### Films that contain selenium compared by electron affinity, mean nearest-neighbour distance, ionisation energy and band gap

We calculated the electron affinity, mean nearest-neighbour distance, ionisation energy and band gap of 14 films that contain selenium with PBEsol. The calculations used VASP. The table gives the results.

```
crystal            crystal structure    film  electron affinity (eV)  mean nearest-neighbour distance (Å)  ionisation energy (eV)  band gap (eV)
Bi2SeO2(101)                  I4/mmm   7.4 Å                    3.07                                 2.31                     4.8            1.7
Pb5TeSe4(11-20)                 R-3m   4.4 Å                    3.38                                 2.84                     4.8            1.4
Zn3Te2Se(100)                   Imm2   8.4 Å                    3.50                                 2.47                     5.3            1.8
Bi2Sb2Te5Se(010)                  Cm   4.3 Å                    3.61                                 2.76                     4.8            1.2
Zn5Se4S(100)                   I-4m2   5.9 Å                    3.74                                 2.36                     5.7            1.9
MgZn2Se3(11-20)                 P3m1   8.1 Å                    3.74                                 2.42                     5.9            2.1
Zn2SeS(010)                   Pmc2_1   6.7 Å                    3.77                                 2.33                     5.6            1.8
SnPbTeSe(100)                 P4/nmm   8.8 Å                    3.92                                 2.90                     4.4            0.5
Zn4CdSe4S(100)                  Imm2   8.0 Å                    3.93                                 2.37                     5.8            1.8
MgCd2Te2Se(010)                   Cm  11.2 Å                    3.94                                 2.65                     5.6            1.7
Sn2PbTe2Se(11-20)               P3m1   8.8 Å                    3.97                                 2.89                     4.6            0.6
MgCd3Se2S2(010)                   Cm   8.4 Å                    4.19                                 2.48                     6.0            1.8
CdSe(110)                  rock salt   4.0 Å                    4.33                                 2.59                     5.2            0.8
CdHg2Se3(11-20)                 P3m1   8.7 Å                    4.66                                 2.59                     5.4            0.8
```

The largest mean nearest-neighbour distance in the table belongs to SnPbTeSe(100) (2.90 Å). The smallest mean nearest-neighbour distance belongs to Bi2SeO2(101) (2.31 Å). The mean nearest-neighbour distance largely runs against the band gap. Crystals with a larger band gap mostly show a smaller mean nearest-neighbour distance. An exception is MgZn2Se3(11-20). Its band gap of 2.1 eV is larger than the 1.7 eV of Bi2SeO2(101). Its mean nearest-neighbour distance of 2.42 Å is larger than the 2.31 Å of Bi2SeO2(101).